Calculations with PET-OMAD-S in UPET gave surface energy and mean nearest-neighbour distance for 8 films that contain indium, as tabulated below.

| crystal | crystal structure | film | surface energy (J/m²) | mean nearest-neighbour distance (Å) |
|---|---|---|---|---|
| RbInTe2(101) | I4/mcm | 11.3 Å | 0.3 | 2.963 |
| AlIn2Sb3(100) | I-4m2 | 4.6 Å | 0.4 | 2.715 |
| Ga2InAs3(110) | Cmc2_1 | 12.0 Å | 0.5 | 2.461 |
| AlInSbP(11-20) | P3m1 | 6.5 Å | 0.6 | 2.460 |
| InCuSe2(110) | I-42d | 10.2 Å | 0.4 | 2.410 |
| Ga3In2P5(100) | Imm2 | 4.0 Å | 0.6 | 2.336 |
| YInN2(11-20) | R-3m | 3.4 Å | 1.5 | 2.134 |
| YAlInN3(11-20) | P3m1 | 9.7 Å | 1.7 | 2.058 |

YAlInN3(11-20) has the highest surface energy, 1.7 J/m², and RbInTe2(101) the lowest, 0.3 J/m². The table shows a tendency for mean nearest-neighbour distance to be smaller where surface energy is higher. An exception: Ga2InAs3(110) has a surface energy of 0.5 J/m² against 0.4 J/m² for InCuSe2(110), so the higher value, but a mean nearest-neighbour distance of 2.461 Å against 2.410 Å, which is larger.